## Crystals of space group P1: band gaps

Below are the calculated band gaps of 10 crystals of space group P1. The calculations used WC as implemented in SIESTA 5.4.2. All crystals were first relaxed with PBEsol, and the calculations were then performed on the relaxed structures. The mean atomic mass depends only on the formula of a crystal and is therefore not part of the calculated results.

```
crystal      mean atomic mass (u)  band gap (eV)
Ba2AsPBr2                   90.06          0.000
Ga6Sb2As3P                  76.47          0.217
Ge6TeSe3S2                  72.03          0.204
Ga2Ag2SeS3                  66.29          0.000
Ta3NbO10                    56.84          2.840
TaNb3O10                    44.26          2.572
AlInSO2                     41.17          1.250
Sc3AlGa4O12                 31.64          3.012
ScAlGa2O6                   30.74          2.978
ScAl3Ga4O12                 29.84          3.050
```

The 6 crystals that contain oxygen have a mean band gap of 2.617 eV, compared with 0.105 eV for the others. There is a general tendency for a larger band gap to go with a lower mean atomic mass. The comparison of Ga6Sb2As3P with Ga2Ag2SeS3 runs against the tendency: the band gap of Ga6Sb2As3P is larger (0.217 eV against 0.000 eV), whereas its mean atomic mass is higher (76.47 u against 66.29 u).